We calculated the volume per atom, formation energy and band gap for 13 crystals that contain yttrium, using PBE+D3(BJ) in VASP 6.6.1, and collected the results in the table that follows.

| crystal | volume per atom (Å³) | formation energy (eV/atom) | band gap (eV) |
|---|---|---|---|
| YAlO3 (P3m1) | 12.0 | -3.09 | 2.84 |
| LaY3I4O4 (I4mm) | 23.9 | -2.96 | 3.40 |
| GdYBr6 (C2) | 34.8 | -2.13 | 2.11 |
| Y2SeS2 (P-3m1) | 32.0 | -1.64 | 1.48 |
| Y3InSe3S3 (R3m) | 25.5 | -1.63 | 1.38 |
| YCl (R-3m) | 27.3 | -1.56 | 0.00 |
| YTaBr7Cl (P1) | 32.1 | -1.52 | 1.48 |
| Y2BBr2N (Cm) | 21.5 | -1.50 | 0.00 |
| YAgH4O4 (P2/m) | 10.6 | -1.49 | 1.62 |
| YTaSe5S (Pm) | 22.2 | -0.90 | 0.00 |
| YBiTe3 (R3m) | 33.2 | -0.80 | 0.84 |
| YNbTe2Se2 (P-6m2) | 26.1 | -0.77 | 0.00 |
| YSbTe4 (P-6m2) | 31.9 | -0.42 | 0.00 |

Of all the crystals here, the volume per atom is largest for GdYBr6 (34.8 Å³) and smallest for YAgH4O4 (10.6 Å³). Knowing the volume per atom of a crystal here doesn't tell you much about its formation energy, since the two aren't related in any obvious way. If you split the table, the 3 crystals that contain oxygen come to a mean volume per atom of 15.5 Å³, and the rest to 28.7 Å³.